# Films that contain cadmium compared by ionisation energy and minimum direct gap

Tabulated are calculated ionisation energy and minimum direct gap (PBEsol, VASP) for 7 films that contain cadmium.

| crystal | crystal structure | film | ionisation energy (eV) | minimum direct gap (eV) |
|---|---|---|---|---|
| CdBiS2Cl(001) | Pnma | 18.8 Å | 5.0 | 1.0 |
| CdHgTeSe(11-20) | – | 9 Å, Se at the surface | 5.3 | 0.7 |
| Zn2Cd2Te3S(11-20) | – | 9 Å, S at the surface | 5.4 | 1.4 |
| CdSe(10-10) | wurtzite | 3.7 Å | 5.6 | 1.7 |
| Cd5Se2S3(11-20) | R3m | 6.3 Å | 5.8 | 1.6 |
| Zn3Cd2S5(11-20) | R3m | 7.8 Å | 6.1 | 2.2 |
| HfCdO3(11-20) | R3c | 8.3 Å | 6.3 | 2.2 |

Where the ionisation energy is higher, the minimum direct gap is usually larger too. The trend does not hold for CdHgTeSe(11-20) and CdBiS2Cl(001): with a higher ionisation energy (5.3 eV against 5.0 eV), CdHgTeSe(11-20) has a smaller minimum direct gap (0.7 eV against 1.0 eV). The ionisation energy ranges from 5.0 eV for CdBiS2Cl(001) to 6.3 eV for HfCdO3(11-20).